The table lists the minimum optical phonon frequency and formation energy of 10 crystals of space group Pmm2, calculated with PET-MAD-S 1.6 in UPET 0.3.1.

```
crystal    min. optical phonon at Γ (cm⁻¹)  formation energy (eV/atom)
GaSbAsP                              51.47                       0.146
GaCu6Sn                              99.45                      −0.035
AlGaBiP                              69.26                      −0.197
Y2ScZn8In                            10.93                      −0.390
Ga4AsP3                              80.69                      −0.496
YGaH2S2                            −619.01                      −0.726
LaGaPt2Ge                            41.32                      −1.060
CaMgAsI                              45.32                      −1.117
CsLuTeSe                             25.24                      −1.469
ZrHfTi2N4                           155.90                      −1.883
```

No crystal in the table exceeds the formation energy of GaSbAsP, which is 0.146 eV/atom, and none falls below that of ZrHfTi2N4, which is −1.883 eV/atom. The table shows no clear relation between formation energy and minimum optical phonon frequency. The 6 crystals that contain gallium have a mean formation energy of −0.395 eV/atom. For the others the mean is −1.215 eV/atom.

Frequencies listed as negative are imaginary. Their presence means that the structure, as given, is not stable.